# Survey of formation energy and lattice parameter a across crystals of the Cu3Au type

For each of 9 crystals of the Cu3Au type, the formation energy and lattice parameter a given in the table were obtained from TPSS calculations carried out with VASP 6.6.1.

```
crystal  formation energy (eV/atom)   a (Å)
MnNi3                         -0.12  3.5274
NbRu3                         -0.10  3.8820
ZnPt3                         -0.33  3.8962
TiAl3                         -0.39  3.9555
Al3Ag                          0.04  4.0455
Al3In                          0.16  4.2094
ZnCd3                          0.06  4.2920
ZnHg3                          0.10  4.4170
AlIn3                          0.13  4.5670
```

Among the crystals in the table, Al3In has the highest formation energy, at 0.16 eV/atom, and TiAl3 has the lowest formation energy, at -0.39 eV/atom. In the majority of cases, the crystals of higher formation energy are also those of larger lattice parameter a. One departure from the trend concerns MnNi3 and TiAl3. With -0.12 eV/atom against -0.39 eV/atom, MnNi3 has the higher formation energy, but its lattice parameter a (3.5274 Å) is smaller than that of TiAl3 (3.9555 Å).